Table of work function, mean nearest-neighbour distance and density of states near the Fermi level for films that contain silicon

The following work function, mean nearest-neighbour distance and density of states near the Fermi level of 9 films that contain silicon were calculated with CP2K 2026.2 at the PBE level.

\begin{tabular}{lrrrrr}
\hline
crystal & crystal structure & film & work function (eV) & mean nearest-neighbour distance (Å) & DOS within 0.2 eV of the Fermi level (states/eV per atom) \\
\hline
CoPtSiGe(001) & P2\_1 & 11.0 Å & 5.2 & 2.3797 & 0.469 \\
Ti2Ir2Si3Ge(010) & – & 9 Å, Ge at the surface & 4.4 & 2.4221 & 0.676 \\
WSiGe(001) & – & 8 Å, Ge at the surface & 4.3 & 2.6400 & 0.586 \\
SiGeSn2(010) & – & 8 Å, Sn at the surface & 4.3 & 2.6030 & 0.399 \\
VSi2(0001) & P6\_422 & 8.4 Å & 4.3 & 2.4813 & 0.978 \\
Zr2TiNiSi4(100) & – & 8 Å, Ni at the surface & 4.1 & 2.4723 & 0.543 \\
TiTaSi2(010) & Cmmm & 11.4 Å & 4.0 & 2.5831 & 0.601 \\
Ti2Al3Si(001) & – & 12 Å, Si at the surface & 3.9 & 2.7243 & 0.508 \\
CaSi(001) & Cmcm & 5.8 Å & 3.6 & 2.7443 & 1.096 \\
\hline
\end{tabular}

Among these crystals, the largest work function belongs to CoPtSiGe(001) and the smallest work function to CaSi(001). In general, the mean nearest-neighbour distance is smaller where the work function is larger.

The tendency does not hold for WSiGe(001) and Zr2TiNiSi4(100). With a larger work function (4.3 eV against 4.1 eV), WSiGe(001) still has a larger mean nearest-neighbour distance (2.6400 Å against 2.4723 Å). The mean work function is 4.5 eV for the 4 crystals that contain germanium and 4.0 eV for all others.